Calculations with PBEsol in VASP gave the volume per atom and formation energy of 8 crystals that contain antimony shown in the table. Mean atomic masses are obtained from the formulas and are independent of the calculations.

| crystal | mean atomic mass (u) | volume per atom (Å³) | formation energy (eV/atom) |
|---|---|---|---|
| VSbO4 (I-4m2) | 39.45 | 12.45 | −1.82 |
| Ga3BSbP3 (P3m1) | 54.33 | 19.63 | −0.01 |
| Zn4Sn4Sb2AsP5 (P1) | 75.60 | 24.59 | −0.11 |
| In8SbAs2P5 (R3m) | 84.06 | 27.19 | −0.16 |
| GaAlSb2 (Pmc2_1) | 85.06 | 28.95 | −0.10 |
| GaIn3Sb3P (Pmm2) | 101.30 | 30.67 | −0.09 |
| AlIn2Sb3 (Cm) | 103.65 | 32.76 | −0.08 |
| InSb (CsCl type) | 118.29 | 25.99 | 0.09 |

- Among the crystals listed, volume per atom is largest for AlIn2Sb3 and smallest for VSbO4, with 32.76 Å³ and 12.45 Å³ respectively.
- The data show a general tendency for mean atomic mass to increase as volume per atom increases.
- One exception: volume per atom is 28.95 Å³ for GaAlSb2 and 25.99 Å³ for InSb, while mean atomic mass is 85.06 u for GaAlSb2 and 118.29 u for InSb, so the mean atomic mass of GaAlSb2 is lower despite its larger volume per atom.
- The 4 crystals that contain indium have a mean volume per atom of 29.15 Å³. For the others, the mean is 21.41 Å³.